# Computed distance to the site's neighbours and substitution energy across bismuth-doped crystals that contain oxygen

Table of distance to the site's neighbours and substitution energy, calculated with PBEsol in the unnamed plane-wave code, covering 14 bismuth-doped crystals that contain oxygen.

| crystal | crystal structure | defect | mean distance to neighbours (Å) | substitution energy (eV) |
|---|---|---|---|---|
| Ag3SeNO3 | R3c | Bi-doped, cell of 32 atoms | 2.070 | 1.10 |
| Ta2O5 | C2/c | Bi-doped, cell of 28 atoms | 2.095 | 7.74 |
| PbO2 | Pbcn | Bi-doped, cell of 24 atoms | 2.151 | −0.76 |
| SrCuO2 | P4/mmm | Bi-doped, cell of 32 atoms | 2.175 | 0.13 |
| TaNO | C2/m | Bi-doped, cell of 48 atoms | 2.194 | 7.13 |
| HfTi2WO8 | Pmm2 | Bi-doped, cell of 24 atoms | 2.249 | 5.22 |
| Pb3O4 | Pbam | Bi-doped, cell of 28 atoms | 2.261 | 0.11 |
| Ta2VO6 | P4_2/mnm | Bi-doped, cell of 36 atoms | 2.273 | 4.37 |
| In2Si2O7 | C2/m | Bi-doped, cell of 33 atoms | 2.360 | 0.92 |
| Mg2ZnCdO4 | Pmm2 | Bi-doped, cell of 32 atoms | 2.388 | 2.67 |
| Cu4SeO | P-43m | Bi-doped, cell of 24 atoms | 2.552 | 1.81 |
| LaScO3 | Pnma | Bi-doped, cell of 40 atoms | 2.626 | 5.97 |
| ZnCr2Se2O2 | Cm | Bi-doped, cell of 28 atoms | 2.755 | 2.03 |
| La3SnO3 | C2/m | Bi-doped, cell of 28 atoms | 3.815 | −0.66 |

The distance to the site's neighbours does not follow the substitution energy in any obvious way across these crystals. Taking only the 3 crystals that contain tantalum gives a mean substitution energy of 6.41 eV. All other entries give 1.69 eV. All defects here are neutral, and their energies are for exchange of atoms with the pure elements.